Computed density of states near the Fermi level, lattice parameter c and density for a set of crystals of space group C222 that contain antimony

For each of 8 crystals of space group C222 that contain antimony, the density of states near the Fermi level, lattice parameter c and density given in the table were obtained from PBEsol calculations carried out with SIESTA.

```
crystal	DOS within 0.2 eV of the Fermi level (states/eV per atom)	c (Å)	density (g/cm³)
InBSb2	0.5	8.287	6.85
InAlSb2	0.4	8.099	6.34
GaInSb2	0.4	8.028	7.02
In2SbAs	0.4	8.004	7.06
In2SbP	0.4	7.832	6.64
AuBi8Sb	0.6	6.989	10.58
AuSn8Sb	0.5	6.721	7.72
In8AuSb	0.4	6.512	7.87
```

An inverse relation between density and lattice parameter c is apparent. Crystals whose density is higher generally have a smaller lattice parameter c, though not in every case. An exception is GaInSb2. Its density (7.02 g/cm³) is higher than that of In2SbP (6.64 g/cm³), yet its lattice parameter c, 8.028 Å, is larger than the 7.832 Å of In2SbP. The largest lattice parameter c in the table belongs to InBSb2, with 8.287 Å. At the other end of the range lies In8AuSb, with 6.512 Å.